### Densities of states near the Fermi level of crystals of four elements

Table 1 lists the densities of states near the Fermi level of 11 crystals of four elements, calculated at the LDA level with PySCF. Each structure had been relaxed with PBE+D3(BJ) before the present calculations. Only the mean atomic mass is derived from the formula, not from the calculations.

| crystal | structure | mean atomic mass (u) | DOS within 0.2 eV of the Fermi level (states/eV per atom) |
|---|---|---|---|
| LiGaSeS | P3m1 | 46.92 | 0.2 |
| Pt3Te3Se2S | P3m1 | 128.67 | 0.3 |
| Al2B2As3P | P-6m2 | 41.42 | 0.4 |
| Zr2TeSe2S | P3m1 | 83.34 | 0.4 |
| TaMoSeS3 | P3m1 | 75.34 | 0.4 |
| TaSn2Te3Se3 | P3m1 | 115.34 | 0.5 |
| NbSn2Te3Se3 | P3m1 | 105.56 | 0.6 |
| VSn2Te3Se3 | P3m1 | 100.90 | 0.6 |
| TaBiSe2S2 | P3m1 | 102.00 | 0.7 |
| TaNbTe2S2 | P-6m2 | 98.86 | 0.9 |
| Nb2TeSeS2 | P3m1 | 76.08 | 1.0 |

Nb2TeSeS2 shows the highest density of states near the Fermi level in the set, 1.0 states/eV per atom, and LiGaSeS the lowest, 0.2 states/eV per atom. For these crystals, knowing the mean atomic mass gives little indication of the density of states near the Fermi level.